### Density, lattice parameter a and lattice parameter b of crystals of space group Pmmm that contain boron

The density, lattice parameter a and lattice parameter b of 8 crystals of space group Pmmm that contain boron were computed at the PBE level with the unnamed code. The table below collects the results. Mean atomic masses were taken from the formulas and did not come from the calculations.

| crystal | density (g/cm³) | a (Å) | b (Å) | mean atomic mass (u) |
|---|---|---|---|---|
| VMnB4 | 5.4 | 2.9961 | 2.99 | 25 |
| NbMnB4 | 6.2 | 3.0632 | 3.21 | 32 |
| MnMoB4 | 6.5 | 3.0399 | 3.10 | 32 |
| TaAlB4 | 7.9 | 3.0347 | 3.32 | 42 |
| TaGaB4 | 8.7 | 3.0709 | 3.33 | 49 |
| TaZnB4 | 8.8 | 3.0689 | 3.35 | 48 |
| TaMnB4 | 9.0 | 3.0567 | 3.22 | 47 |
| TaInB4 | 9.1 | 3.0743 | 3.78 | 57 |

At 3.0743 Å, TaInB4 showed the largest lattice parameter a of the table. VMnB4 showed the smallest lattice parameter a, at 2.9961 Å. Crystals with a larger lattice parameter a mostly had a higher mean atomic mass as well. One exception was NbMnB4: its lattice parameter a was larger than that of TaAlB4 (3.0632 Å against 3.0347 Å), yet its mean atomic mass was lower (32 u against 42 u). The 5 crystals that contain tantalum had a mean lattice parameter a of 3.0611 Å, the others one of 3.0331 Å. For VMnB4 2.9961 Å, NbMnB4 3.0632 Å, TaMnB4 3.0567 Å, in which one element moved down its group, the lattice parameter a did not follow a single direction.